Computed maximum shift of a host atom and density of states near the Fermi level for a set of point defects in crystals that contain carbon

For 18 point defects in crystals that contain carbon, the maximum shift of a host atom and density of states near the Fermi level were calculated with PBE using Quantum ESPRESSO, and the results are collected in the table below.

```
crystal   crystal structure                                             defect  max. shift of a host atom (Å)  DOS within 0.4 eV of the Fermi level (states/eV per atom)
Zr3TaC4                R-3m         Zr vacancy (site 1 of 2), cell of 31 atoms                          0.084                                                        0.3
Hf2InC             P6_3/mmc                        C vacancy, cell of 31 atoms                          0.071                                                        0.3
ZrTiC2                 R-3m                   O interstitial, cell of 29 atoms                          0.222                                                        0.2
Zr3CN                   R3c                        C vacancy, cell of 29 atoms                          0.089                                                        0.7
Si4GeC3               P-43m                        C vacancy, cell of 31 atoms                          0.424                                                        0.0
KAgMo2C2              P-6m2                       Mo vacancy, cell of 23 atoms                          0.197                                                        0.6
Nb2AlC             P6_3/mmc                       Al vacancy, cell of 31 atoms                          0.074                                                        0.5
TiNbAlC               P-3m1                       Al vacancy, cell of 31 atoms                          0.083                                                        0.5
Zr3CN2                P-3m1                  N-on-C antisite, cell of 24 atoms                          0.023                                                        0.3
ZrHfC2                 R-3m                Hf-on-Zr antisite, cell of 28 atoms                          0.012                                                        0.2
Nb2VCN2              I4/mmm                       Nb vacancy, cell of 29 atoms                          0.158                                                        0.4
HfTa3C4                R-3m  Hf-on-Ta antisite (site 1 of 2), cell of 32 atoms                          0.035                                                        0.3
Hf4C3N                Pm-3m                  N-on-C antisite, cell of 32 atoms                          0.019                                                        0.2
TiTa3C4               Pm-3m         C vacancy (next to 6 Ta), cell of 31 atoms                          0.091                                                        0.3
TaSiC2                 P3m1                  Ta interstitial, cell of 37 atoms                          0.387                                                        0.3
B13C2                  R-3m          B vacancy (next to 2 C), cell of 29 atoms                          0.131                                                        0.1
Ta4C3                   R3m         Ta vacancy (site 1 of 4), cell of 27 atoms                          0.088                                                        0.4
Si4Ge3C               P-43m                       Ge vacancy, cell of 31 atoms                          0.467                                                        0.2
```

The Ge vacancy in Si4Ge3C tops the table for maximum shift of a host atom with 0.467 Å, while the Hf-on-Zr antisite in ZrHfC2 comes last with 0.012 Å. Sorting by density of states near the Fermi level does not bring the maximum shift of a host atom into any recognisable order. The mean maximum shift of a host atom is 0.426 Å among the 3 crystals that contain silicon and 0.092 Å among the rest.